Data set on crystals that contain arsenic, with minimum direct gaps

Listed are 10 crystals that contain arsenic with their minimum direct gaps, as calculated in Quantum ESPRESSO with PBE+D3(BJ). The crystal structures had been relaxed with PBEsol beforehand. Unlike the other columns, the mean atomic mass followed directly from the formula.

| crystal | structure | mean atomic mass (u) | minimum direct gap (eV) |
|---|---|---|---|
| Al2InAsP2 | I-4m2 | 51 | 1.765 |
| Al5As4P | I-4m2 | 47 | 1.565 |
| AlGa5As2P4 | Cm | 54 | 1.363 |
| Al4GaAs5 | R3m | 55 | 1.283 |
| AlInAsP | Pmn2_1 | 62 | 1.262 |
| ZnSiAs2 | I-42d | 61 | 1.129 |
| Mg3ZnSi4As8 | P1 | 53 | 1.119 |
| AlIn5As2P4 | Cm | 73 | 0.667 |
| GaInAsP | Pmn2_1 | 73 | 0.537 |
| InBAsP | Pmn2_1 | 58 | 0.210 |

In minimum direct gap, the table spanned 0.210 eV (InBAsP) to 1.765 eV (Al2InAsP2). A tendency showed between mean atomic mass and minimum direct gap: as one rose, the other mostly fell. Al4GaAs5 and Mg3ZnSi4As8 did not fit the tendency. Al4GaAs5 had the higher mean atomic mass, 55 u against 53 u, and still the larger minimum direct gap, 1.283 eV against 1.119 eV. AlInAsP and InBAsP were a further exception: AlInAsP had the higher mean atomic mass (62 u against 58 u), yet its minimum direct gap was larger than that of InBAsP (1.262 eV against 0.210 eV). Of the crystals listed, 6 contain aluminium. Their mean minimum direct gap was 1.317 eV, that of the others 0.749 eV.